**Crystals of space group Pmmm that contain hydrogen: lattice parameter b, lattice parameter a and maximum zone-centre phonon frequency without LO shift**

This table holds lattice parameter b, lattice parameter a and maximum zone-centre phonon frequency without LO shift for 7 crystals of space group Pmmm that contain hydrogen. The calculations used MACE-MPA-0 as implemented in MACE 0.3.16.

| crystal | b (Å) | a (Å) | max. phonon at Γ, no LO shift (cm⁻¹) |
|---|---|---|---|
| ScNbH2 | 2.993 | 3.036 | 1338.1 |
| ScCrH2 | 3.172 | 2.990 | 1355.5 |
| MgAgHBr2 | 3.762 | 3.619 | 1687.1 |
| NaMgHBr2 | 3.816 | 3.713 | 1451.7 |
| NaCdHBr2 | 3.876 | 3.759 | 1649.2 |
| KMgHBr2 | 4.012 | 3.813 | 1163.2 |
| RbMgHBr2 | 4.105 | 3.857 | 1025.2 |

Where the lattice parameter a is larger, the lattice parameter b is usually larger too. The trend fails for ScNbH2 and ScCrH2. ScNbH2 has the larger lattice parameter a of the two, 3.036 Å against 2.990 Å. Still, its lattice parameter b is smaller, at 2.993 Å against 3.172 Å. Of the crystals, 4 contain magnesium. Their mean lattice parameter a is 3.751 Å, against 3.262 Å for the others. The lattice parameter a goes up with each step down the group. The values are NaMgHBr2 3.713 Å, KMgHBr2 3.813 Å, RbMgHBr2 3.857 Å.